The table lists the mean nearest-neighbour distance and band gap of 9 crystals that contain hydrogen, calculated with r2SCAN in the unnamed code.

| crystal | structure | mean nearest-neighbour distance (Å) | band gap (eV) |
|---|---|---|---|
| Ac2AsH2Br | P-3m1 | 2.74 | 1.9 |
| Th2InH4 | I4/mcm | 2.24 | 0.0 |
| LuH2 | fluorite | 2.16 | 0.0 |
| NbH2 | fluorite | 1.97 | 0.0 |
| Ca2NiH4 | Cmmm | 1.82 | 0.0 |
| TaHO3 | R-3c | 1.57 | 2.9 |
| CsPH2O4 | P2_1/m | 1.47 | 6.0 |
| GaHO2 | Pnma | 1.40 | 4.3 |
| GaHO2 | Pmn2_1 | 1.38 | 4.1 |

The 4 crystals that contain oxygen have a mean band gap of 4.3 eV. For the others, the mean is 0.4 eV. As the mean nearest-neighbour distance increases, the band gap tends to decrease. One departure from the trend concerns Ac2AsH2Br and NbH2. The mean nearest-neighbour distance is 2.74 Å for Ac2AsH2Br and 1.97 Å for NbH2, while the band gap is 1.9 eV and 0.0 eV respectively, so the band gap of Ac2AsH2Br is larger.